Crystals that contain copper compared by band gaps

For 14 crystals that contain copper, the table gives band gaps. The values come from HSE12 calculations that I run in VASP. For the structures, I rely on relaxations done with HSE06 before the present calculations. Unlike the other columns, the mean atomic mass follows directly from the formula.

```
crystal       structure  band gap (eV)  mean atomic mass (u)
InCuTe2           I-42d            1.3                   108
InCuTeS              Cc            1.4                    85
ZnCuAgSnSe4         I-4            1.2                    84
ZnCuAgSnSe4          P1            1.3                    84
Cu2GePbSe2S2         C2            2.0                    79
GaCuSe2           I-42d            1.7                    73
AlGaCu2Se4          I-4            2.2                    67
AlGaCu2Se4       P222_1            2.2                    67
CdCu2GeSe2S2         C2            1.7                    67
AlCuSe2           I-42d            2.7                    62
CuInS2            I-42d            1.7                    61
BaCu2O2        I4_1/amd            3.1                    59
CaCu2GeSe2S2         C2            2.6                    58
SrCu2O2        I4_1/amd            3.7                    49
```

The band gap is largest for SrCu2O2, at 3.7 eV, and smallest for ZnCuAgSnSe4 (I-4), at 1.2 eV. As a rule, though not a strict one, a crystal with a higher mean atomic mass has a smaller band gap. Against this tendency, AlGaCu2Se4 (I-4) has a higher mean atomic mass than CuInS2 (67 u against 61 u) and yet a larger band gap (2.2 eV against 1.7 eV). Compare AlCuSe2 and CuInS2. Their mean atomic mass is nearly equal, 62 u against 61 u, yet the band gap is 2.7 eV for the one and 1.7 eV for the other. The mean band gap is 1.5 eV among the crystals that contain indium (there are 3) and 2.2 eV among the others.